The table lists 8 crystals of two elements with their mean nearest-neighbour distance, formation energy, maximum zone-centre phonon frequency without LO shift and minimum optical phonon frequency. Every value comes from my PET-OMat-S calculations in UPET.

```
crystal	mean nearest-neighbour distance (Å)	formation energy (eV/atom)	max. phonon at Γ, no LO shift (cm⁻¹)	min. optical phonon at Γ (cm⁻¹)
AlCo (P2_13)	2.3843	-0.4193	399	128
ZnAl2 (CdI2 type)	2.7925	0.0077	283	94
Ge5Pb (C2/m)	2.5464	0.1328	263	13
Hg2Bi (cubic Laves)	3.2434	0.2281	129	-43
Ti3Mn (Cmmm)	2.4914	-0.0249	251	-59
Rh3Mo7 (P3m1)	2.7088	0.1353	251	-68
Fe4P (P-43m)	2.1075	0.5153	417	-70
Mo4N3 (I4/mmm)	2.1290	-0.2612	575	-219
```

Where the maximum zone-centre phonon frequency without LO shift is higher, the mean nearest-neighbour distance is mostly smaller. Compare ZnAl2 with Ti3Mn. The maximum zone-centre phonon frequency without LO shift of ZnAl2 is 283 cm⁻¹, that of Ti3Mn 251 cm⁻¹, but the mean nearest-neighbour distance of ZnAl2, 2.7925 Å, is larger than that of Ti3Mn, 2.4914 Å. Hg2Bi comes out on top in mean nearest-neighbour distance at 3.2434 Å, while Fe4P sits at the bottom with 2.1075 Å.

If you see a negative frequency in the table, please read it as an imaginary one. I take that as a sign that the structure is not stable in this form.